Each row is one of 13 crystals of three elements, and the columns give its effective electron mass and minimum direct gap as calculated with PBE+D4 using VASP 6.6.1. All structures had first been relaxed with a separate method, PBEsol.

| crystal | structure | electron mass (mₑ) | minimum direct gap (eV) |
|---|---|---|---|
| KBeN | Cmce | 0.416 | 1.74 |
| NaCu7O4 | C2/m | 1.603 | 0.91 |
| NaLi4F5 | I4/mmm | 0.838 | 7.97 |
| Cd4SiS6 | Cc | 0.195 | 1.56 |
| LiCu7O4 | C2/m | 2.478 | 0.96 |
| BeCuN | P2_1/c | 0.488 | 1.06 |
| BeAgN | P2_1/c | 0.416 | 1.35 |
| GaAl3N4 | Pm | 0.278 | 3.56 |
| Cs3Bi2Br9 | P-3m1 | 0.378 | 2.48 |
| InCu7O4 | C2/m | 0.162 | 0.52 |
| Mg3ZnO4 | P3m1 | 0.310 | 2.23 |
| TlCu7O4 | C2/m | 0.179 | 0.56 |
| CsNa3S2 | C2/m | 0.314 | 2.03 |

The minimum direct gap does not follow the effective electron mass in any clear way here. The 5 crystals that contain copper have a mean effective electron mass of 0.982 mₑ, the others one of 0.393 mₑ. Among these crystals, InCu7O4 has the smallest effective electron mass (0.162 mₑ) and LiCu7O4 the largest (2.478 mₑ).